**Overview of films with (11-20) faces with calculated minimum direct gap, electron affinity and ionisation energy**

This table gives calculated values, not measured ones: the minimum direct gap, electron affinity and ionisation energy of 14 films with (11-20) faces, obtained with WC in SIESTA. All calculations use structures relaxed beforehand with PBE.

```
crystal          crystal structure             film  minimum direct gap (eV)  electron affinity (eV)  ionisation energy (eV)
Ca2ClF3(11-20)                 R3m            3.9 Å                     5.87                     0.9                     6.7
YAlO3(11-20)                  R-3c            8.0 Å                     3.91                     2.4                     6.3
LiNbO3(11-20)                  R3c            5.2 Å                     3.46                     2.8                     6.3
AlInCdO4(11-20)                R3m            8.4 Å                     1.10                     4.8                     5.8
AlGa2N3(11-20)                P3m1            9.5 Å                     1.82                     3.9                     5.7
CsK3Cl4(11-20)                R-3m           11.6 Å                     4.58                     0.8                     5.4
Mg3ZnO4(11-20)                P3m1            8.2 Å                     2.35                     3.0                     5.3
HgSnCO(11-20)                  R3m            7.2 Å                     0.79                     4.3                     5.0
GaBP2(11-20)                  P3m1            8.8 Å                     1.08                     4.3                     4.9
ZnGeAsP(11-20)                 R3m            8.0 Å                     0.51                     4.6                     4.9
Si5Ge(11-20)                  P3m1  5.9 Å, H-capped                     1.44                     3.3                     4.8
SiGe3Sn2(11-20)               P3m1  6.4 Å, H-capped                     1.43                     3.5                     4.6
BaPbSeS(11-20)                 R3m            9.0 Å                     2.15                     1.9                     3.8
CaBe2CS(11-20)                P3m1            6.9 Å                     2.07                     1.4                     3.3
```

Of all entries, Ca2ClF3(11-20) reaches the largest minimum direct gap (5.87 eV), while ZnGeAsP(11-20) shows the smallest (0.51 eV). A larger minimum direct gap tends to go with a smaller electron affinity in this table. Counter to this tendency, the electron affinity of LiNbO3(11-20) (2.8 eV) is larger than that of CaBe2CS(11-20) (1.4 eV), even though the minimum direct gap of LiNbO3(11-20) is larger (3.46 eV vs 2.07 eV). The 3 crystals that contain germanium have a mean minimum direct gap of 1.13 eV, the others a mean of 2.65 eV.